For 9 crystals with the zinc-blende structure, the band gaps below were calculated with LDA in GPAW 26.7.0. Crystal structures come from a prior relaxation with r2SCAN. Mean atomic mass comes from the formula, not from the calculations.

| crystal | mean atomic mass (u) | band gap (eV) |
|---|---|---|
| GeSn | 95.67 | 0.000 |
| AlAs | 50.95 | 1.399 |
| GaAs | 72.32 | 0.309 |
| GaBi | 139.35 | 0.000 |
| SiC | 20.05 | 1.312 |
| GaSb | 95.74 | 0.000 |
| HgS | 116.33 | 0.000 |
| BP | 20.89 | 1.329 |
| GaP | 50.35 | 1.544 |

Crystals with a larger band gap mostly have a lower mean atomic mass. AlAs runs against this: its band gap is larger than that of SiC (1.399 eV against 1.312 eV), but its mean atomic mass is higher (50.95 u against 20.05 u).